## Crystals that contain tellurium: formation energy and volume per atom

The table below lists 10 crystals that contain tellurium with their formation energy and volume per atom, all calculated with PBE in GPAW.

| crystal | structure | formation energy (eV/atom) | volume per atom (Å³) |
|---|---|---|---|
| Ni2TeO6 | P4_2/mnm | -0.8118 | 10.204 |
| Ni5Te8 | P-3m1 | -0.2229 | 21.784 |
| CuAuTe2 | R-3m | -0.0008 | 22.594 |
| Ge2Sn2TeS3 | Pmmm | -0.2162 | 24.375 |
| Sb2TeS2 | I4/mmm | -0.0015 | 25.831 |
| ZnSnTe2 | R-3m | -0.2115 | 27.881 |
| Cd4TeSeS2 | Pm | -0.5703 | 29.036 |
| Cd5HgTe2SeS3 | Pm | -0.4945 | 29.723 |
| Sc2BiSbTe4Se2 | Pm | -0.7467 | 32.329 |
| HgPb2Te3 | Immm | -0.2523 | 33.111 |

CuAuTe2 has the highest formation energy of the table, -0.0008 eV/atom. At the other end is Ni2TeO6, with -0.8118 eV/atom. If we compare the formation energy with the volume per atom, no consistent pattern appears for these crystals. Averaged over the 3 crystals that contain selenium, the formation energy is -0.6038 eV/atom, compared with -0.2453 eV/atom for the remaining crystals.

With PBE, calculated volumes usually come out slightly above measured ones, and the densities correspondingly slightly below. Calculations of this kind do not tell us whether all of these crystals can actually be made. Some of them exist only on paper.